**Elastic constant C33 and elastic constant C11 of crystals of space group P-6m2**

Listed below are 12 crystals of space group P-6m2 with their elastic constant C33 and elastic constant C11, all calculated in UPET with PET-OMat-S.

| crystal | C33 (GPa) | C11 (GPa) |
|---|---|---|
| NiCu11 | 257.0 | 225 |
| Al6CoPt | 236.4 | 167 |
| TiNiPd2Ge2 | 276.9 | 145 |
| ZrNb4C2N3 | 643.8 | 465 |
| LiCe2ZnIn2 | 77.5 | 88 |
| Mg2ScSe3F | 135.6 | 122 |
| AgPd2Sn | 141.6 | 99 |
| Ti2SiGe | 182.7 | 107 |
| ScMn6Si3Sn3 | 204.0 | 227 |
| MgCo6Si3Ge3 | 415.3 | 268 |
| MgGeN2 | 315.9 | 185 |
| Fe6Si2GeSn3 | 238.8 | 201 |

- Of the crystals listed, ZrNb4C2N3 has the highest elastic constant C33, at 643.8 GPa, and LiCe2ZnIn2 the lowest, at 77.5 GPa.
- In most cases, a crystal with a higher elastic constant C33 also has a higher elastic constant C11.
- One exception is TiNiPd2Ge2. It has a higher elastic constant C33 than ScMn6Si3Sn3, 276.9 GPa against 204.0 GPa, but a lower elastic constant C11, 145 GPa against 227 GPa.